### Calculated ionisation energy, band gap and electron affinity of films with (11-20) faces

Using CP2K 2026.2 with PBE, we calculated the ionisation energy, band gap and electron affinity of 7 films with (11-20) faces. The results are tabulated here.

```json
[
  {"crystal": "SiGe(11-20)", "crystal structure": "wurtzite", "film": "9.9 Å, H-capped", "ionisation energy (eV)": 4.71, "band gap (eV)": 1.47, "electron affinity (eV)": 3.2},
  {"crystal": "In2CS(11-20)", "crystal structure": "R3m", "film": "3.8 Å", "ionisation energy (eV)": 5.28, "band gap (eV)": 1.02, "electron affinity (eV)": 4.3},
  {"crystal": "LiGaTe2(11-20)", "crystal structure": "R3m", "film": "19.8 Å", "ionisation energy (eV)": 4.57, "band gap (eV)": 0.16, "electron affinity (eV)": 4.4},
  {"crystal": "Al4GaAs4P(11-20)", "crystal structure": "R3m", "film": "8.0 Å", "ionisation energy (eV)": 5.42, "band gap (eV)": 1.20, "electron affinity (eV)": 4.2},
  {"crystal": "Sc2SeC(11-20)", "crystal structure": "R3m", "film": "11.4 Å", "ionisation energy (eV)": 3.53, "band gap (eV)": 1.07, "electron affinity (eV)": 2.5},
  {"crystal": "BaCO3(11-20)", "crystal structure": "R3m", "film": "8.1 Å", "ionisation energy (eV)": 5.02, "band gap (eV)": 3.81, "electron affinity (eV)": 1.2},
  {"crystal": "SnPb4Te4Se(11-20)", "crystal structure": "R3m", "film": "4.6 Å", "ionisation energy (eV)": 4.79, "band gap (eV)": 1.11, "electron affinity (eV)": 3.7}
]
```

We find the smallest electron affinity for BaCO3(11-20), 1.2 eV, and the largest for LiGaTe2(11-20), 4.4 eV. Where the band gap is larger, the electron affinity is usually smaller. For Al4GaAs4P(11-20) and Sc2SeC(11-20), the trend is reversed: 1.20 eV against 1.07 eV in band gap, but 4.2 eV against 2.5 eV in electron affinity, so the electron affinity of Al4GaAs4P(11-20) is larger. The 3 crystals that contain carbon have a mean electron affinity of 2.7 eV, the others 3.9 eV.